Table: ionisation energy and mean nearest-neighbour distance of films with (110) faces

Calculated ionisation energy and mean nearest-neighbour distance for 9 films with (110) faces are tabulated here. Method: PBEsol+D3, program: SIESTA.

```
crystal        crystal structure    film  ionisation energy (eV)  mean nearest-neighbour distance (Å)
ZnF2(110)                 rutile  13.6 Å                     8.2                                1.984
In2Ge2O7(110)               C2/m  10.6 Å                     7.3                                1.850
GaCuSe2(110)               I-42d   7.9 Å                     5.1                                2.379
CdTe(110)            zinc blende   4.6 Å                     5.4                                2.758
RbI(110)               CsCl type   9.2 Å                     4.7                                3.749
Sn2IF3(110)                 Cmcm   4.1 Å                     5.7                                2.319
AlAs(110)            zinc blende   4.1 Å                     5.5                                2.417
ZnS(110)             zinc blende   9.6 Å                     6.1                                2.291
RbCl(110)              CsCl type   8.2 Å                     5.1                                3.336
```

Of all entries, RbI(110) has the largest mean nearest-neighbour distance at 3.749 Å, while In2Ge2O7(110) has the smallest at 1.850 Å. In most cases a higher ionisation energy comes with a smaller mean nearest-neighbour distance. The comparison between CdTe(110) and GaCuSe2(110) breaks the pattern. The ionisation energy is 5.4 eV for CdTe(110) and 5.1 eV for GaCuSe2(110), but the mean nearest-neighbour distance of CdTe(110), 2.758 Å, is larger than the 2.379 Å found for GaCuSe2(110).